The entries of the following table give the band gaps of 8 crystals that contain gallium, as computed with PBEsol+D3 in PySCF 2.15.1. All structures entering these calculations had previously been relaxed with PBE. The column for the mean atomic mass requires no calculation, as its values are determined by the chemical formula alone.

| crystal | structure | band gap (eV) | mean atomic mass (u) |
|---|---|---|---|
| Ga3SbAs2 | P3m1 | 0.00 | 80.13 |
| Ga3InSbAs3 | Pmm2 | 0.00 | 83.81 |
| Ga3InAs3N | Pmm2 | 0.00 | 70.35 |
| Al3Ga3Sb2As4 | Pm | 0.00 | 69.44 |
| GaP | zinc blende | 1.45 | 50.35 |
| GaAlP2 | P-4m2 | 1.50 | 39.66 |
| AlGa3P4 | P-43m | 1.53 | 45.01 |
| Al3GaP4 | P-43m | 1.56 | 34.32 |

Sorting the crystals by mean atomic mass reveals a general tendency for the band gap to be smaller where the mean atomic mass is higher. The trend does not hold for every pair. For AlGa3P4 the mean atomic mass is 45.01 u, higher than the 39.66 u of GaAlP2, but the band gap of AlGa3P4 is 1.53 eV, which is larger than the 1.50 eV found for GaAlP2.